## Crystals that contain niobium: mean nearest-neighbour distance and density

Listed here are 17 crystals that contain niobium with their mean nearest-neighbour distance and density. The values come from calculations with PET-OMAD-S, run in UPET 0.3.1. The column of mean atomic masses is taken from the formulas and not from the calculations.

```
crystal	structure	mean nearest-neighbour distance (Å)	mean atomic mass (u)	density (g/cm³)
Ca2ScNbO6	P4/mmm	2.0993	31.4	4.1
NbVO5	Cm	1.7664	32.0	4.1
ScNbN2O	Cmmm	1.9394	36.4	3.8
Ti2Nb2CN3	I4/mmm	2.1254	41.9	6.9
NbCuN2	R-3m	1.8901	46.1	6.3
ZrNb2N3	P-62m	2.1984	53.2	8.1
NbW3O8	P2/m	1.9732	64.4	9.6
Nb2SeS	Pmm2	2.5202	74.2	7.6
HfNbN2	R-3m	2.2107	74.9	11.4
TaNb2P3	C2	2.5148	76.6	8.2
HfNbPb2O6	P4/mmm	2.1910	78.2	9.6
NbWSiC	R3m	2.2671	79.2	9.9
Sc2TaNbSe6	R3	2.6224	83.8	6.5
TiNb5AlRu7	Amm2	2.6327	89.1	9.9
ZrNb	R-3m	2.9870	92.1	7.7
Nb6AlBi	Pm-3	2.6357	99.2	9.2
NbBiTe4	Pmn2_1	2.8241	135.4	7.4
```

Crystals with a higher mean atomic mass tend to have a larger mean nearest-neighbour distance as well. Compared with Ca2ScNbO6, NbCuN2 has a higher mean atomic mass, 46.1 u against 31.4 u. Even so, its mean nearest-neighbour distance of 1.8901 Å is smaller than that of Ca2ScNbO6, 2.0993 Å. Of the crystals listed, ZrNb has the largest mean nearest-neighbour distance, 2.9870 Å, and NbVO5 the smallest, 1.7664 Å.